Calculations with SCAN in VASP provided the volume per atom and density of states near the Fermi level for the 6 crystals of space group Fm-3m that contain tin in the following table. The column of mean atomic mass derives from the chemical formula rather than from the calculations.

| crystal | mean atomic mass (u) | volume per atom (Å³) | DOS within 0.2 eV of the Fermi level (states/eV per atom) |
|---|---|---|---|
| Au3Sn | 177 | 18.77 | 0.214 |
| Cu3Sn | 77 | 13.87 | 0.198 |
| Ag3Sn | 111 | 18.74 | 0.219 |
| Ni3Sn | 74 | 12.48 | 0.672 |
| Ca6SiSnN2 | 42 | 22.57 | 0.749 |
| Pd3Sn | 109 | 15.89 | 0.397 |

At 0.749 states/eV per atom, the density of states near the Fermi level of Ca6SiSnN2 is the highest in the table, while Cu3Sn has the lowest, 0.198 states/eV per atom. Across the table, density of states near the Fermi level and mean atomic mass tend to move in opposite directions: where the density of states near the Fermi level is higher, the mean atomic mass is mostly lower. One case against the tendency: Ag3Sn, with a higher density of states near the Fermi level than Cu3Sn (0.219 states/eV per atom against 0.198 states/eV per atom), has a mean atomic mass of 111 u, which is higher than the 77 u of Cu3Sn. The density of states near the Fermi level shows no steady trend along Cu3Sn 0.198 states/eV per atom, Ag3Sn 0.219 states/eV per atom, Au3Sn 0.214 states/eV per atom, where a single element is replaced by the next one down its group.